### Calculated density, mean nearest-neighbour distance and band gap for crystals of space group R-3c

Here are 10 crystals of space group R-3c with their density, mean nearest-neighbour distance and band gap. The values come from LDA calculations run in Quantum ESPRESSO 7.5. Mean atomic mass is listed for reference. It follows from the formula. Band gaps from LDA are usually smaller than measured ones.

```
crystal    mean atomic mass (u)  density (g/cm³)  mean nearest-neighbour distance (Å)  band gap (eV)
Cu5Mo                        69             9.77                               2.5099           0.00
Ba3NaBiO6                    67             6.78                               2.2768           2.06
Ba3W2O9                      66             7.80                               2.0732           3.41
LaInO3                       60             7.44                               2.1602           3.11
LaAlO3                       43             6.73                               2.0035           3.91
InBO3                        35             5.69                               1.5266           3.15
CdCO3                        34             5.25                               1.4776           2.96
GaBO3                        26             5.10                               1.4932           4.54
Al2O3                        20             4.04                               1.8486           6.34
AlBO3                        17             3.68                               1.4813           5.77
```

As a rule, though with exceptions, the mean atomic mass is lower where the band gap is larger. Compare Ba3W2O9 and CdCO3: Ba3W2O9 has a band gap of 3.41 eV and CdCO3 one of 2.96 eV, so Ba3W2O9 has the larger band gap. Its mean atomic mass is higher, though: 66 u for Ba3W2O9, 34 u for CdCO3. For the 3 crystals that contain aluminium, the band gap averages 5.34 eV. The others average 2.75 eV.